Formation energy, band gap, density and volume per atom computed for a set of crystals that contain selenium

The table below lists the formation energy, band gap, density and volume per atom of 7 crystals that contain selenium, all calculated with PBEsol in VASP.

```
crystal      structure  formation energy (eV/atom)  band gap (eV)  density (g/cm³)  volume per atom (Å³)
Cd6TeSe2S3        P2/m                      -0.426            0.0             6.55                  22.3
Ni6SiSe2          I4mm                      -0.387            0.0             7.90                  12.6
Zn3HgSe4           R3m                      -0.526            0.2             6.18                  23.9
Ge4SnTe2Se3       I4mm                      -0.194            0.2             6.04                  24.8
Cd5HgSeS5         P3m1                      -0.531            0.4             5.44                  25.5
LiSbSe2           R-3m                      -0.648            0.5             5.31                  22.4
Zn4SeS3           Amm2                      -0.769            1.7             4.53                  20.0
```

There is a rough trend in the table: a larger band gap mostly comes with a lower density. As a rule, PBEsol gives band gaps that are smaller than those measured.